For 13 crystals of space group R3, the band gaps were calculated at the LDA level in GPAW 26.7.0. The results are tabulated below. The crystal structures had been relaxed with PBEsol beforehand. The mean atomic mass was not a result of the calculations. It followed from the chemical formula.

| crystal | mean atomic mass (u) | band gap (eV) |
|---|---|---|
| Ti2RuBiO6 | 50.2 | 0.000 |
| AlInO3 | 38.0 | 2.367 |
| ZnCdGeSnO6 | 46.5 | 1.437 |
| NaLiTaNbO6 | 40.0 | 4.147 |
| Cr2GaCuSe6 | 71.1 | 0.000 |
| KLiTa2O6 | 50.4 | 2.774 |
| GaHgSn2O6 | 60.4 | 0.000 |
| Co3RuSi4 | 48.8 | 0.000 |
| LuAl3O6 | 35.2 | 5.050 |
| LiHgAs3O6 | 48.0 | 1.996 |
| KHgAs3O6 | 50.9 | 1.394 |
| NaHgAs3O6 | 49.5 | 1.449 |
| Mg5CdO6 | 27.5 | 2.318 |

As a rule, where the band gap was larger, the mean atomic mass was lower. KLiTa2O6 and ZnCdGeSnO6 went against this trend. KLiTa2O6 had the larger band gap of the two (2.774 eV against 1.437 eV), yet its mean atomic mass was higher: 50.4 u against 46.5 u.